The density and mean nearest-neighbour distance of 19 crystals that contain silver are shown below. They were computed with CP2K at the PBE+D3 level. The mean atomic mass comes from the formula alone, not from the calculations.

| crystal | structure | mean atomic mass (u) | density (g/cm³) | mean nearest-neighbour distance (Å) |
|---|---|---|---|---|
| AgSb3 | Cu3Au type | 118.29 | 7.7 | 3.30 |
| CuAg3I4 | P-43m | 111.84 | 5.6 | 2.71 |
| InCuAg2 | Pmn2_1 | 98.53 | 9.6 | 2.82 |
| AgBr | zinc blende | 93.89 | 5.2 | 2.69 |
| KLiAgI3 | Pmm2 | 89.10 | 4.1 | 2.94 |
| GaAg | WC type | 88.80 | 8.7 | 2.79 |
| Ag2AuCl3 | P-3m1 | 86.51 | 6.8 | 2.76 |
| GaAgSe2 | I-42d | 83.88 | 5.6 | 2.49 |
| AgAs3 | Cu3Au type | 83.16 | 7.3 | 2.99 |
| Ag2S | Pn-3m | 82.60 | 5.2 | 2.34 |
| Ag2SeS | R-3m | 81.69 | 7.1 | 2.65 |
| Li2Ag2Sn2SbAs3 | Fmm2 | 81.36 | 5.6 | 2.65 |
| Zn4In2CuAgSe8 | Amm2 | 80.90 | 5.5 | 2.48 |
| CuAg2TeS3I | Cm | 78.75 | 5.4 | 2.42 |
| LiAg2 | P2/m | 74.23 | 7.9 | 2.68 |
| Li2AgBr3 | C2/m | 60.24 | 4.5 | 2.75 |
| AgIO4 | I-42m | 49.79 | 5.0 | 1.96 |
| Ag2CO3 | P2_1/m | 45.96 | 5.9 | 1.61 |
| LiAgH2 | R-3m | 29.21 | 4.7 | 1.77 |

The mean nearest-neighbour distance of AgSb3 is 3.30 Å. This is the largest value in the table. The mean nearest-neighbour distance of Ag2CO3 is the smallest, at 1.61 Å. The table shows a tendency. The higher the mean atomic mass, the larger the mean nearest-neighbour distance, in most cases. CuAg3I4 and AgAs3 are an exception. CuAg3I4 has the higher mean atomic mass (111.84 u against 83.16 u). Yet its mean nearest-neighbour distance is smaller, at 2.71 Å against 2.99 Å.